I calculated the densities of states near the Fermi level for 8 crystals of two elements with PBE+SOC, using FLEUR, and list the results below. Structural relaxation was done separately, with PBE, before these runs. Unlike the other columns, the mean atomic mass is fixed by the formula.

```
crystal     structure  DOS within 0.2 eV of the Fermi level (states/eV per atom)  mean atomic mass (u)
LaCu2          P6/mmm                                                        0.7                  88.7
NiAs        NiAs type                                                        0.6                  66.8
VMo4             Fmmm                                                        0.6                  86.9
Cu3Pt      Cu3Au type                                                        0.5                  96.4
In2Pt    antifluorite                                                        0.4                 141.6
InAu2        P6_3/mmc                                                        0.3                 169.6
TiC         rock salt                                                        0.1                  29.9
HfC         rock salt                                                        0.1                  95.3
```

Cu3Pt and HfC have nearly the same mean atomic mass (96.4 u and 95.3 u) but clearly different density of states near the Fermi level (0.5 states/eV per atom and 0.1 states/eV per atom). There is no evident tendency linking mean atomic mass and density of states near the Fermi level among these entries.